Calculated minimum optical phonon frequency, elastic constant C13, transverse speed of sound and bulk modulus of crystals of space group R3m

The minimum optical phonon frequency, elastic constant C13, transverse speed of sound and bulk modulus of 11 crystals of space group R3m were calculated with PET-OMat-S in UPET, and the results are collected in the following table.

<table>
<tr><th>crystal</th><th>min. optical phonon at Γ (cm⁻¹)</th><th>C13 (GPa)</th><th>transverse speed of sound (km/s)</th><th>bulk modulus (GPa)</th></tr>
<tr><td>Nb3V3Fe2</td><td>143.16</td><td>155</td><td>2.783</td><td>186</td></tr>
<tr><td>Nb3V3Ru2</td><td>133.78</td><td>173</td><td>2.893</td><td>210</td></tr>
<tr><td>Si6SnC</td><td>104.45</td><td>45</td><td>3.959</td><td>90</td></tr>
<tr><td>Co3NiRu</td><td>84.05</td><td>95</td><td>3.292</td><td>198</td></tr>
<tr><td>VGaGeC</td><td>74.51</td><td>84</td><td>2.105</td><td>98</td></tr>
<tr><td>GaIn4P5</td><td>39.88</td><td>31</td><td>2.713</td><td>60</td></tr>
<tr><td>Zn2CuAuGe2</td><td>36.31</td><td>74</td><td>1.388</td><td>85</td></tr>
<tr><td>AlIn4As2P3</td><td>33.95</td><td>30</td><td>2.571</td><td>57</td></tr>
<tr><td>Cd2TeSe</td><td>31.14</td><td>26</td><td>1.595</td><td>39</td></tr>
<tr><td>Si8PbC</td><td>24.51</td><td>63</td><td>2.673</td><td>75</td></tr>
<tr><td>Mg7Te5Se2</td><td>19.88</td><td>23</td><td>1.859</td><td>36</td></tr>
</table>

As a rule, though not without exceptions, a higher minimum optical phonon frequency goes together with a higher transverse speed of sound in this table. Zn2CuAuGe2 and Si8PbC go against this tendency. Zn2CuAuGe2 has the higher minimum optical phonon frequency (36.31 cm⁻¹ against 24.51 cm⁻¹), yet its transverse speed of sound is lower: 1.388 km/s against 2.673 km/s. We find another departure from the pattern in Nb3V3Fe2 and Si6SnC. With 143.16 cm⁻¹, the minimum optical phonon frequency of Nb3V3Fe2 is higher than the 104.45 cm⁻¹ of Si6SnC, and yet the transverse speed of sound of Nb3V3Fe2, 2.783 km/s, is lower than that of Si6SnC, 3.959 km/s. The transverse speed of sound is highest for Si6SnC, at 3.959 km/s, and lowest for Zn2CuAuGe2, at 1.388 km/s.